Results for crystals that contain silver, band gap, density and formation energy

Below are 10 crystals that contain silver with their band gap, density and formation energy. The values were calculated with HSE06, using the unnamed code.

| crystal | structure | band gap (eV) | density (g/cm³) | formation energy (eV/atom) |
|---|---|---|---|---|
| NiCuAg2Sn4 | C2/m | 0.0 | 8.25 | −0.044 |
| ScAgS2 | P-42_1m | 1.7 | 4.65 | −1.371 |
| NiAgPd4Sn2 | Pmmm | 0.0 | 10.88 | −0.443 |
| CaInAgSe3 | Cm | 1.3 | 4.51 | −0.986 |
| Ag2SiTe3 | Cmc2_1 | 1.3 | 5.66 | −0.165 |
| Ag2HgSnSe4 | I-42m | 0.4 | 6.23 | −0.337 |
| Ni4AgSn2Sb | I4/mmm | 0.0 | 8.56 | 0.150 |
| Ag5Sn | R32 | 0.0 | 9.80 | −0.013 |
| Al8NiAg7 | Pm-3m | 0.0 | 6.70 | −0.019 |
| LiTaNbAgO6 | R3 | 3.8 | 6.95 | −2.346 |

The density ranges from 4.51 g/cm³ for CaInAgSe3 to 10.88 g/cm³ for NiAgPd4Sn2. As a tendency, a higher density goes with a smaller band gap. An exception is LiTaNbAgO6: its density is higher than that of CaInAgSe3 (6.95 g/cm³ against 4.51 g/cm³), yet its band gap is larger (3.8 eV against 1.3 eV). Split the table by whether the crystals contain tin: the 5 that do average 8.74 g/cm³ in density, the others 5.69 g/cm³.